The following table collects the surface energy, mean nearest-neighbour distance, electron affinity and minimum direct gap for 12 films with (110) faces. Every entry comes from a calculation with PBE in VASP.

<table>
<tr><th>crystal</th><th>crystal structure</th><th>film</th><th>surface energy (J/m²)</th><th>mean nearest-neighbour distance (Å)</th><th>electron affinity (eV)</th><th>minimum direct gap (eV)</th></tr>
<tr><td>BaSrCl2F2(110)</td><td>Imma</td><td>4.3 Å</td><td>0.233</td><td>2.6163</td><td>1.956</td><td>5.6</td></tr>
<tr><td>Li2BrCl(110)</td><td>P4/mmm</td><td>10.7 Å</td><td>0.083</td><td>2.5422</td><td>1.563</td><td>5.4</td></tr>
<tr><td>Li2O(110)</td><td>antifluorite</td><td>8.2 Å</td><td>0.930</td><td>1.9558</td><td>1.492</td><td>3.4</td></tr>
<tr><td>Al2O3(110)</td><td>C2/m</td><td>8.6 Å</td><td>1.793</td><td>1.7711</td><td>3.241</td><td>3.2</td></tr>
<tr><td>CsI(110)</td><td>rock salt</td><td>8.3 Å</td><td>0.142</td><td>3.8594</td><td>1.760</td><td>3.2</td></tr>
<tr><td>ZnTe(110)</td><td>zinc blende</td><td>6.5 Å</td><td>0.261</td><td>2.6285</td><td>3.556</td><td>1.8</td></tr>
<tr><td>In2Se3(110)</td><td>Imm2</td><td>7.7 Å</td><td>0.283</td><td>2.5524</td><td>4.507</td><td>1.5</td></tr>
<tr><td>Li3Sb(110)</td><td>Fm-3m</td><td>13.9 Å</td><td>0.533</td><td>2.7458</td><td>2.832</td><td>1.1</td></tr>
<tr><td>Pb2TeS(110)</td><td>P4/mmm</td><td>6.3 Å</td><td>0.062</td><td>2.8675</td><td>3.530</td><td>1.0</td></tr>
<tr><td>YN(110)</td><td>rock salt</td><td>3.5 Å</td><td>1.578</td><td>2.1604</td><td>1.905</td><td>0.8</td></tr>
<tr><td>CsKTe3(110)</td><td>Cmc2_1</td><td>20.8 Å</td><td>0.130</td><td>3.1831</td><td>3.708</td><td>0.6</td></tr>
<tr><td>HgSe(110)</td><td>zinc blende</td><td>11.1 Å</td><td>0.140</td><td>2.6623</td><td>5.010</td><td>0.3</td></tr>
</table>

Of all the crystals listed, CsI(110) has the largest mean nearest-neighbour distance, 3.8594 Å, while Al2O3(110) has the smallest, 1.7711 Å. As a rule, a larger mean nearest-neighbour distance tends to come with a lower surface energy in this table, though not in every case. Compare Li3Sb(110) and Li2BrCl(110). Li3Sb(110) has the larger mean nearest-neighbour distance, 2.7458 Å against 2.5422 Å. But its surface energy, 0.533 J/m², is higher than the 0.083 J/m² of Li2BrCl(110).